**Worked example on point defects in crystals that contain silicon: maximum shift of a host atom and defect formation energy**

The values in the table were not taken from experiment but calculated with PET-MAD-S 1.6 in UPET: they gave the maximum shift of a host atom and defect formation energy of 13 point defects in crystals that contain silicon.

| crystal | crystal structure | defect | max. shift of a host atom (Å) | defect formation energy (eV) |
|---|---|---|---|---|
| ThSi | P6_3/mmc | Th vacancy, cell of 31 atoms | 0.032 | 4.851 |
| WSi2 | I4/mmm | Si-on-W antisite, cell of 27 atoms | 0.038 | 3.655 |
| SiGe3 | R3m | Ge-on-Si antisite, cell of 28 atoms | 0.047 | −0.003 |
| SiGe6Sn | P3m1 | Ge-on-Si antisite, cell of 32 atoms | 0.050 | −0.137 |
| ZrVSi | P4/nmm | Si vacancy, cell of 23 atoms | 0.058 | 3.796 |
| Si2GeC | P3m1 | Ge-on-Si antisite (4-fold site), cell of 36 atoms | 0.064 | 0.557 |
| Si4Ge5Sn | I-4m2 | F interstitial, cell of 31 atoms | 0.072 | −1.980 |
| CoSi | P2_13 | Co vacancy, cell of 31 atoms | 0.100 | 0.283 |
| YRu2Si2 | I4/mmm | Si vacancy, cell of 24 atoms | 0.118 | 4.590 |
| WSiGe | I4mm | W vacancy, −1% biaxial strain in the (001) plane, cell of 26 atoms | 0.142 | 2.492 |
| HfTiSi4 | Amm2 | Ti vacancy, cell of 29 atoms | 0.169 | 3.206 |
| TaSiC2 | R3m | C-on-Si antisite, cell of 28 atoms | 0.259 | 4.771 |
| Si3Ge2C | P3m1 | F interstitial, cell of 25 atoms | 1.010 | −3.329 |

Sorting the crystals by defect formation energy left their maximum shift of a host atom values in no recognisable order. Taking only the 3 crystals that contain carbon, we obtained a mean maximum shift of a host atom of 0.444 Å, compared with 0.083 Å for all others. The defects carried no charge. Their energies assumed that atoms were exchanged with the pure elements.